**Overview of the calculated net spin moment per atom and density of states near the Fermi level of crystals that contain copper**

For 7 crystals that contain copper, the net spin moment per atom and density of states near the Fermi level were calculated with PBE. The calculations were performed with VASP 6.6.1, and the results are collected in the table. Mean atomic masses were obtained from the chemical formulas rather than from the calculations.

```
crystal     structure  net moment per atom (μB)  mean atomic mass (u)  DOS within 0.2 eV of the Fermi level (states/eV per atom)
MnCu2SnSe4      I-42m                       0.6                 77.08                                                        0.2
Co2Cu4Ag         C2/m                       0.5                 68.56                                                        0.8
Co3Ni2Cu2        I4mm                       0.8                 60.18                                                        1.0
Co2NiCu          Pmm2                       1.0                 60.03                                                        1.1
Fe2Ni5Cu3      P4/mmm                       0.8                 59.58                                                        1.0
NbCu2BiO6         R-3                       0.2                 52.50                                                        0.7
Mg2CuO3          Immm                       0.2                 26.69                                                        0.5
```

Where the density of states near the Fermi level is higher, the net spin moment per atom is mostly larger too. Counter to this tendency, the net spin moment per atom of NbCu2BiO6 (0.2 μB) is smaller than that of MnCu2SnSe4 (0.6 μB), even though the density of states near the Fermi level of NbCu2BiO6 is higher (0.7 states/eV per atom vs 0.2 states/eV per atom). Among the crystals in the table, 3 contain nickel. Their mean density of states near the Fermi level is 1.0 states/eV per atom, while that of the others is 0.6 states/eV per atom.